Here are the volume per atom and formation energy of 12 crystals of space group R3m, as obtained from SevenNet-0 calculations with SevenNet 0.13.0. The calculations do not produce the mean atomic mass. It is taken from the formula.

| crystal | volume per atom (Å³) | formation energy (eV/atom) | mean atomic mass (u) |
|---|---|---|---|
| MgZnAl3GaO8 | 9.995 | -2.62 | 26 |
| Si6GeC7 | 10.742 | -0.18 | 23 |
| AlInO3 | 11.262 | -2.30 | 38 |
| Ti4CrFe2Cu | 13.454 | -0.29 | 52 |
| TiTaC | 13.513 | -0.70 | 80 |
| HfTaC | 15.125 | -0.68 | 124 |
| SiGe2C | 16.248 | 0.46 | 46 |
| AlCuSe2 | 22.421 | -0.58 | 62 |
| CuPSe2 | 22.800 | 0.03 | 63 |
| AlGaSbP | 25.303 | -0.26 | 62 |
| Zn5Te4Se | 28.354 | -0.53 | 92 |
| Ba3Na2Sr3 | 53.619 | 0.01 | 90 |

There is a tendency for the mean atomic mass to be higher where the volume per atom is larger. An exception to this is AlGaSbP compared with HfTaC. Its volume per atom is larger (25.303 Å³ against 15.125 Å³), and still its mean atomic mass (62 u) is lower than that of HfTaC (124 u). Calculations of this kind do not show whether all of these crystals can be made, and some of them exist only on paper.